Crystals with the fluorite structure: elastic constant C11, elastic constant C12 and lattice parameter a

The values of elastic constant C11, elastic constant C12 and lattice parameter a in the table come from MACE-MPA-0 calculations in MACE on 11 crystals with the fluorite structure.

```
crystal  C11 (GPa)  C12 (GPa)   a (Å)
SrI2         52.44      10.49  8.0505
AlGa2        44.26      41.87  6.2429
PbF2        101.50      43.81  6.0107
PtSn2       132.09      59.40  6.5598
AuSb2        83.80      68.17  6.8441
HgF2        139.24      72.39  5.6706
CoCu2        94.54      84.82  5.5982
NiCu2       106.77      93.53  5.5281
NiSi2       219.63     135.79  5.4470
CoSi2       240.92     169.94  5.3786
NbH2        301.72     195.69  4.5528
```

Crystals with a larger lattice parameter a mostly have a lower elastic constant C12. AuSb2 and AlGa2 run against this tendency: AuSb2 has the larger lattice parameter a of the two (6.8441 Å against 6.2429 Å), yet its elastic constant C12, 68.17 GPa, is higher than that of AlGa2, 41.87 GPa. The lattice parameter a reaches its maximum for SrI2 (8.0505 Å) and its minimum for NbH2 (4.5528 Å).